**Numerical results for crystals of space group Pmc2_1 that contain tellurium: formation energy, density and lattice parameter a**

The following table holds the formation energy, density and lattice parameter a of 6 crystals of space group Pmc2_1 that contain tellurium. The values come from calculations in UPET 0.3.1 with PET-OMat-S. The mean atomic mass requires no calculation. It is fixed by the formula.

```
crystal	mean atomic mass (u)	formation energy (eV/atom)	density (g/cm³)	a (Å)
Fe2TeC	63	0.4397	8.11	3.06
AuPTeI	121	-0.0198	7.08	4.08
HgCdTe2	142	-0.3045	6.43	4.70
CdPbTe2	144	-0.3514	5.79	4.74
ZnCdTe2	108	-0.4614	5.48	4.50
MgCdTe2	98	-0.6706	4.59	4.65
```

The density is highest for Fe2TeC, at 8.11 g/cm³, and lowest for MgCdTe2, at 4.59 g/cm³. Ranking the crystals by formation energy gives the same sequence as ranking them by density, with no exception.